Using SIESTA with PBEsol, the Fermi velocity, maximum zone-centre phonon frequency without LO shift and Poisson's ratio were calculated for 14 crystals of three elements. The table shows the results.

| crystal | mean Fermi velocity (×10⁵ m/s) | max. phonon at Γ, no LO shift (cm⁻¹) | Poisson's ratio |
|---|---|---|---|
| Nb2SiN (P4/mmm) | 5.609 | 516 | 0.2906 |
| InNi2Cu (P4/mmm) | 4.191 | 266 | 0.3233 |
| KMg2Ga (F-43m) | 6.168 | 195 | 0.3121 |
| Li2CdPb (Heusler) | 10.882 | 329 | 0.2620 |
| TiMoN2 (P-6m2) | 2.099 | 610 | 0.2238 |
| Zr2CoCu (Pm) | 2.237 | 237 | 0.4125 |
| Mn2TeSe (P3m1) | 1.446 | 229 | 0.4273 |
| Li2AlPd (F-43m) | 8.608 | 448 | 0.2975 |
| CaLiMg2 (P4/mmm) | 5.534 | 321 | 0.2149 |
| Mg2CdCu (Heusler) | 12.357 | 263 | 0.3197 |
| TiVGe2 (Pmmm) | 3.725 | 360 | 0.3039 |
| TaCo2Rh (P4/mmm) | 3.073 | 264 | 0.2701 |
| MgCdAg2 (Heusler) | 13.951 | 239 | 0.3487 |
| TaVW2 (Pmmm) | 5.107 | 290 | 0.3586 |

Looking at the Poisson's ratio column, the highest value belongs to Mn2TeSe (0.4273) and the lowest to CaLiMg2 (0.2149). In most cases, a crystal with a higher Poisson's ratio has a lower maximum zone-centre phonon frequency without LO shift. The tendency does not hold for Nb2SiN and CaLiMg2: Nb2SiN has the higher Poisson's ratio, 0.2906 against 0.2149, but a higher maximum zone-centre phonon frequency without LO shift, 516 cm⁻¹ against 321 cm⁻¹. Averaged over the 3 crystals that contain lithium, the Poisson's ratio is 0.2581, compared with 0.3264 for the rest.